For 7 crystals that contain germanium, we calculated the band gaps with GAM in VASP, and the results are gathered in the table below. All structures had first been relaxed with PBEsol, and the calculations were then done on those structures. We should keep in mind that the mean atomic mass comes from the formula alone, not from the calculations.

```
crystal             mean atomic mass (u)  band gap (eV)
Mg2GeO4 (spinel)                   26.46          3.474
Mg3ZnGe2O8 (R-3m)                  29.40          2.789
MgZnGeO4 (Imma)                    32.33          2.427
Zn2GeO4 (spinel)                   38.20          1.924
CaCu2GeTe4 (I-42m)                 93.77          0.691
CaCu2GeTe4 (Aem2)                  93.77          0.000
CaCu2GeTe4 (Ama2)                  93.77          0.000
```

Averaged over the 3 crystals that contain calcium, the band gap is 0.230 eV, compared with 2.654 eV for the remaining crystals. There is a general tendency for the band gap to be smaller in crystals whose mean atomic mass is higher.